Calculated mean nearest-neighbour distance and maximum zone-centre phonon frequency without LO shift of crystals that contain zirconium

This table records the mean nearest-neighbour distance and maximum zone-centre phonon frequency without LO shift calculated for 14 crystals that contain zirconium. VASP was used with PBEsol throughout. The mean atomic mass was taken from the formula and was not calculated. Calculations of this kind did not show whether all of these crystals can be made, and some of them exist only on paper.

```
crystal     structure  mean nearest-neighbour distance (Å)  max. phonon at Γ, no LO shift (cm⁻¹)  mean atomic mass (u)
ZrSe2           I-42d                                 2.53                                 268.9                 83.06
ZrSi             Cmmm                                 2.73                                 329.8                 59.65
ZrS2         P4_2/nmc                                 2.54                                 368.6                 51.78
ZrHfS4          P-4m2                                 2.52                                 375.2                 66.33
Zr3HfS8         P-43m                                 2.52                                 381.3                 59.05
ZrHf2TiS8       I-42m                                 2.42                                 398.6                 62.71
SrZrSO2        P4/mmm                                 2.34                                 454.1                 48.58
ZrTi3N2          Amm2                                 2.10                                 619.9                 43.81
ZrHf2O6          Immm                                 2.17                                 661.6                 60.47
ZrVCN             R3m                                 2.14                                 661.6                 42.05
Ba3ZrHf2O9     P4/mmm                                 2.25                                 734.1                 66.95
ZrHfTi2O8          P2                                 1.95                                 809.5                 41.12
ZrSi4C5           R3m                                 1.92                                 900.8                 26.36
ZrSiGeN4           Cm                                 1.86                                 957.6                 35.42
```

Where the maximum zone-centre phonon frequency without LO shift was higher, the mean nearest-neighbour distance was usually smaller. The tendency did not hold for Ba3ZrHf2O9 and ZrTi3N2. Ba3ZrHf2O9 had a maximum zone-centre phonon frequency without LO shift of 734.1 cm⁻¹ and a mean nearest-neighbour distance of 2.25 Å, while ZrTi3N2 had 619.9 cm⁻¹ and 2.10 Å, so the higher maximum zone-centre phonon frequency without LO shift came with the larger mean nearest-neighbour distance. The maximum zone-centre phonon frequency without LO shift ranged from 268.9 cm⁻¹ for ZrSe2 to 957.6 cm⁻¹ for ZrSiGeN4.